### Computed densities of states near the Fermi level for crystals of three elements

Below: densities of states near the Fermi level for 12 crystals of three elements, as calculated with PBEsol in SIESTA. Geometry: relaxed with PBE prior to the calculations recorded here. Unlike the other columns, the mean atomic mass followed directly from the formula.

```
crystal             DOS within 0.2 eV of the Fermi level (states/eV per atom)  mean atomic mass (u)
MoSiGe (Cmmm)                                                            0.15                  65.6
TiGa3N4 (Pm-3m)                                                          0.27                  39.1
Ti2CrSi6 (C222)                                                          0.36                  35.1
NiPt4Si5 (P3m1)                                                          0.37                  97.9
TaW2Mo2 (I4/mmm)                                                         0.37                 148.1
Zr2AlN (P6_3/mmc)                                                        0.38                  55.9
NbW2Mo3 (Amm2)                                                           0.48                 124.7
Hf3WSi4 (Pmm2)                                                           0.52                 104.0
Zr2NbO6 (P-3m1)                                                          0.66                  41.3
ZrVSi2 (Pmc2_1)                                                          0.67                  49.6
LaFe2Si2 (I4/mmm)                                                        0.70                  61.4
Fe2Co3Pt2 (I4/mmm)                                                       1.06                  96.9
```

Comparing the density of states near the Fermi level with the mean atomic mass gave no clear pattern for this set. Mean density of states near the Fermi level: 0.33 states/eV per atom for the 3 crystals that contain molybdenum, 0.55 states/eV per atom for the others.